### Crystals that contain gallium: computed estimated Vickers hardness, Poisson's ratio, transverse speed of sound and density

The following estimated Vickers hardness, Poisson's ratio, transverse speed of sound and density of 6 crystals that contain gallium were calculated with VASP at the PBEsol level.

```
crystal      structure  estimated Vickers hardness (GPa)  Poisson's ratio  transverse speed of sound (km/s)  density (g/cm³)
GaInN2            P3m1                              10.8             0.30                             3.290            6.587
AlGa2As2N        I-4m2                               7.0             0.28                             3.049            4.966
GaIn2P3           P3m1                               5.5             0.28                             2.820            4.599
Al3GaSb3As        Amm2                               4.5             0.27                             2.583            4.442
Al3GaSb2As2       Pmm2                               5.1             0.27                             2.785            4.359
GaAl3As4            Pm                               5.9             0.27                             3.088            4.089
```

The density ranges from 4.089 g/cm³ for GaAl3As4 to 6.587 g/cm³ for GaInN2. Where the Poisson's ratio is higher, the density is mostly higher too.